Calculated values of work function and density of states near the Fermi level are given below for 14 films with (001) faces. All were obtained with RPBE in GPAW. Structures relaxed previously with PBE were used for these calculations.

| crystal | crystal structure | film | work function (eV) | DOS within 0.2 eV of the Fermi level (states/eV per atom) |
|---|---|---|---|---|
| Co(001) | – | 12 Å, Co at the surface | 3.683 | 1.20 |
| Fe2NiPt3(001) | P2/m | 6.6 Å | 4.936 | 1.09 |
| CuF2(001) | P2_1/c | 9.4 Å | 7.105 | 0.81 |
| HfC(001) | rock salt | 18.6 Å | 3.972 | 0.12 |
| Al9Ir2(001) | P2_1/c | 8.7 Å | 4.251 | 0.33 |
| TiCoSi(001) | Pnma | 10.4 Å | 3.605 | 1.08 |
| MgPb(001) | C2/m | 16.1 Å | 3.804 | 0.38 |
| YBi(001) | rock salt | 12.7 Å | 3.862 | 0.13 |
| NiSi(001) | Pnma | 14.1 Å | 4.427 | 0.43 |
| ZrTa2Si6(001) | C222 | 20.1 Å | 3.991 | 0.38 |
| PtSi(001) | Pnma | 12.0 Å | 4.635 | 0.29 |
| Co2Cu(001) | C2/m | 11.3 Å | 4.314 | 0.95 |
| Li3Mg2(001) | C2/m | 8.9 Å | 3.013 | 0.50 |
| TiN(001) | rock salt | 6.4 Å | 2.724 | 0.41 |

- For the crystals listed, the density of states near the Fermi level shows no clear dependence on the work function.
- The highest density of states near the Fermi level in the table is found for Co(001) (1.20 states/eV per atom), the lowest for HfC(001) (0.12 states/eV per atom).
- Although the work function is almost equal for Al9Ir2(001) and Co2Cu(001) (4.251 eV against 4.314 eV), the density of states near the Fermi level differs clearly, at 0.33 states/eV per atom and 0.95 states/eV per atom.
- If the table is divided, the 3 crystals that contain cobalt give a mean density of states near the Fermi level of 1.08 states/eV per atom, and the others give 0.44 states/eV per atom.